Computed density of states near the Fermi level and Fermi velocity for crystals that contain copper

Using LDA in GPAW, we calculated the density of states near the Fermi level and Fermi velocity of 14 crystals that contain copper, and the results are listed below. The geometries come from an earlier relaxation with r2SCAN. The column for mean atomic mass is taken from the formula of each crystal, not from the calculations.

```
crystal             mean atomic mass (u)  DOS within 0.2 eV of the Fermi level (states/eV per atom)  mean Fermi velocity (×10⁵ m/s)
CoCu2Sn (Heusler)                   76.2                                                       0.84                           3.671
CuIr (Cmmm)                        127.9                                                       1.08                           3.841
TiCu (P4/nmm)                       55.7                                                       0.62                           3.872
GaCuS2 (R-3m)                       49.3                                                       0.37                           4.266
Al2CuRh (P4mm)                      55.1                                                       0.42                           4.864
NiCu3 (I4/mmm)                      62.3                                                       0.46                           5.580
CuBiTe2 (R-3m)                     131.9                                                       0.34                           6.417
Al2CuPt (P4mm)                      78.1                                                       0.33                           8.046
Al2Cu (CdI2 type)                   39.2                                                       0.27                           9.537
GaCu2Ag (P4/mmm)                    76.2                                                       0.27                          10.555
Ga2Cu (CdI2 type)                   67.7                                                       0.27                          10.932
Al3Cu (P4/mmm)                      36.1                                                       0.29                          11.142
Cu2AgSn (Heusler)                   88.4                                                       0.22                          11.993
In3Cu (Cu3Au type)                 102.0                                                       0.43                          12.967
```

The highest Fermi velocity in the table belongs to In3Cu (12.967 ×10⁵ m/s). The lowest Fermi velocity belongs to CoCu2Sn (3.671 ×10⁵ m/s). In most cases, the crystals with a higher Fermi velocity show a lower density of states near the Fermi level. Exceptions exist. Take In3Cu: its Fermi velocity, 12.967 ×10⁵ m/s, is higher than that of Al2Cu, 9.537 ×10⁵ m/s. Yet its density of states near the Fermi level, 0.43 states/eV per atom, is higher than that of Al2Cu, 0.27 states/eV per atom. The Fermi velocity of CuIr is 3.841 ×10⁵ m/s, almost the same as the 3.872 ×10⁵ m/s of TiCu. Their density of states near the Fermi level values are clearly apart, though, at 1.08 states/eV per atom and 0.62 states/eV per atom.